We calculate work function and density of states near the Fermi level for 8 sheets that contain sulfur with PBEsol, running VASP 6.6.1, and list the results below. We take structures that were relaxed beforehand with PBE+D3(BJ), not with the method of these calculations.

| crystal | form | work function (eV) | DOS within 0.2 eV of the Fermi level (states/eV per atom) |
|---|---|---|---|
| TiMoS4 | 2 layers | 6.177 | 0.55 |
| GeSeS | 4 layers | 5.713 | 0.15 |
| MoSnSe2S2 | 2 layers | 5.645 | 0.36 |
| NbSnSe2S2 | 3 layers | 5.471 | 0.40 |
| NbS2 | single layer | 5.328 | 0.60 |
| ZrHfTaS6 | single layer | 5.268 | 0.31 |
| TaS2 | 3 layers | 5.124 | 0.54 |
| ReW2MoS8 | 2 layers | 4.109 | 0.44 |

For the work function, TiMoS4 leads the table with 6.177 eV, and ReW2MoS8 comes last with 4.109 eV. Comparing the density of states near the Fermi level with the work function across the table reveals no clear pattern.